## Calculated values of change in volume per atom, density of states near the Fermi level and distance to the site's neighbours across point defects in crystals that contain gold

Below we give the change in volume per atom, density of states near the Fermi level and distance to the site's neighbours for 8 point defects in crystals that contain gold, as calculated with HSE06 in the unnamed plane-wave code.

```
crystal    crystal structure                      defect  change in volume (%)  DOS within 0.4 eV of the Fermi level (states/eV per atom)  mean distance to neighbours (Å)
LaNiAuSn2               Cmme  As-doped, cell of 30 atoms                 -1.16                                                        0.3                            2.657
In3Au4Sn3               P3m1                    8.33% Pt                 -1.14                                                        0.3                            2.788
Cu3Au             Cu3Au type  Pt-doped, cell of 32 atoms                 -0.86                                                        0.2                            2.637
Au5Sn                    R32  Sc-doped, cell of 24 atoms                 -0.72                                                        0.3                            2.918
NbAu2                 P6/mmm                    5.56% Pt                 -0.64                                                        0.2                            2.840
TiAu                  P4/nmm  Pt-doped, cell of 32 atoms                 -0.28                                                        0.4                            2.965
Zn5Au                  P-62m                      20% Al                  2.29                                                        0.1                            2.796
Au                       fcc                    6.25% Ca                  2.60                                                        0.3                            2.969
```

The table spans distance to the site's neighbours values between 2.637 Å, for Pt-doped Cu3Au, and 2.969 Å, for Au with 6.25% Ca. The change in volume per atom and the distance to the site's neighbours follow a common trend: where the change in volume per atom is larger, the distance to the site's neighbours is usually larger too. Zn5Au with 20% Al and Sc-doped Au5Sn illustrate a departure: the change in volume per atom is 2.29 % for Zn5Au with 20% Al and -0.72 % for Sc-doped Au5Sn, but the distance to the site's neighbours of Zn5Au with 20% Al (2.796 Å) is smaller than that of Sc-doped Au5Sn (2.918 Å).